LAMMPS 22 Jul 2025 calculations at the rigid-ion Morse level gave the elastic constant C11, elastic constant C12 and shear modulus of 15 crystals of space group P-3m1 that contain oxygen shown in the table.

\begin{tabular}{lrrr}
\hline
crystal & C11 (GPa) & C12 (GPa) & shear modulus (GPa) \\
\hline
Zr2GeO6 & 416.1 & 197 & 116.1 \\
MgNi2O3 & 333.3 & 111 & 110.6 \\
Ba2SrZr3O9 & 310.6 & 104 & 102.6 \\
BaSr2Zr3O9 & 309.4 & 104 & 101.5 \\
Ba3Zr2SnO9 & 296.4 & 102 & 98.6 \\
Ba3ZrSn2O9 & 286.4 & 98 & 94.8 \\
BaSr2Sn3O9 & 277.9 & 93 & 92.1 \\
Ba2SrZrTi2O9 & 297.9 & 108 & 89.7 \\
Ba2SrTi3O9 & 311.1 & 104 & 89.5 \\
Ba3ZrTi2O9 & 298.3 & 108 & 89.3 \\
Ba3Ti2SnO9 & 296.7 & 101 & 88.3 \\
Ca2MgO3 & 193.6 & 97 & 63.5 \\
Ca2ZnO3 & 178.7 & 112 & 54.5 \\
Mg2GeO4 & 146.3 & 80 & 48.0 \\
Mg3ZnGe2O8 & 133.8 & 89 & 36.3 \\
\hline
\end{tabular}

The shear modulus and the elastic constant C11 tend to increase together: crystals with a higher shear modulus mostly have a higher elastic constant C11. The trend is broken by Ba3Zr2SnO9 and Ba2SrTi3O9. With 98.6 GPa, Ba3Zr2SnO9 has a higher shear modulus than Ba2SrTi3O9 with 89.5 GPa, but the elastic constant C11 of Ba3Zr2SnO9 (296.4 GPa) is lower than that of Ba2SrTi3O9 (311.1 GPa). Ba3ZrSn2O9 and Ba3ZrTi2O9 form another exception. Although Ba3ZrSn2O9 has a higher shear modulus than Ba3ZrTi2O9 (94.8 GPa and 89.3 GPa), the elastic constant C11 of Ba3ZrSn2O9 (286.4 GPa) is lower than that of Ba3ZrTi2O9 (298.3 GPa).